### Formation energy, volume per atom, maximum zone-centre phonon frequency without LO shift and longitudinal speed of sound of crystals that contain palladium: calculated values

The table lists the formation energy, volume per atom, maximum zone-centre phonon frequency without LO shift and longitudinal speed of sound of 7 crystals that contain palladium, as calculated with MACE-MPA-0 in MACE.

```
crystal      structure  formation energy (eV/atom)  volume per atom (Å³)  max. phonon at Γ, no LO shift (cm⁻¹)  longitudinal speed of sound (km/s)
CoPdSi2           P2_1                       -0.45                12.351                                362.58                                 6.0
CoCuPd            P3m1                        0.11                13.089                                236.88                                 5.1
MnCoCuPd          Pmm2                        0.04                13.239                                225.70                                 5.1
Fe3NiPdPt         Amm2                       -0.11                13.257                                218.65                                 5.0
Co3PdRuSi10       Imm2                       -0.39                13.987                                374.44                                 6.2
NiPdIr2Si4          Pm                       -0.59                14.033                                399.98                                 5.3
Pd6SiGe2           P-6                       -0.59                15.202                                300.83                                 4.5
```

Where the maximum zone-centre phonon frequency without LO shift is higher, the longitudinal speed of sound is mostly higher too. One exception is given by Pd6SiGe2, whose maximum zone-centre phonon frequency without LO shift (300.83 cm⁻¹) is higher than that of MnCoCuPd (225.70 cm⁻¹) while its longitudinal speed of sound (4.5 km/s) is lower than that of MnCoCuPd (5.1 km/s). For NiPdIr2Si4 a maximum zone-centre phonon frequency without LO shift of 399.98 cm⁻¹ was obtained, the highest in the set, and for Fe3NiPdPt one of 218.65 cm⁻¹, the lowest.